This covers 15 films that contain antimony. For each one the table gives work function and surface energy, calculated with r2SCAN in VASP 6.6.1.

```
crystal          crystal structure    film  work function (eV)  surface energy (J/m²)
SbO2(001)                     C2/c   9.1 Å                 6.6                    1.8
B3SbAs2(010)                  Imm2   5.2 Å                 5.2                    1.6
PtSbAs(001)                  P2_13  15.6 Å                 5.1                    1.0
BeSnSb2(110)                 I-42d   6.4 Å                 4.9                    0.7
RuSb2(010)                    Pnnm  13.3 Å                 4.8                    1.2
OsSb2(100)                    Pnnm   8.9 Å                 4.7                    2.0
ThSbTe(100)                 P4/nmm   4.4 Å                 4.5                    0.6
Hf2InPt2Sb(110)              I-42d   6.7 Å                 4.4                    1.9
MnRhSb(110)           half-Heusler   4.2 Å                 4.3                    1.2
PaSb2(100)                  P4/nmm  10.7 Å                 4.2                    1.1
Ti2GaPt2Sb(110)              I-42d   4.3 Å                 4.2                    1.7
La2SbTe3(100)               P4/nmm   6.6 Å                 4.2                    0.8
Zr6ZnSb2(10-10)              P-62m  19.8 Å                 3.7                    1.7
Zr2Sb(100)                  I4/mmm  10.2 Å                 3.6                    1.6
YScSb(100)                  P4/nmm   8.6 Å                 3.5                    1.2
```

I looked for a relation between surface energy and work function. In this table there isn't a clear one. Of all these crystals, SbO2(001) has the largest work function and YScSb(100) the smallest. The values are 6.6 eV and 3.5 eV.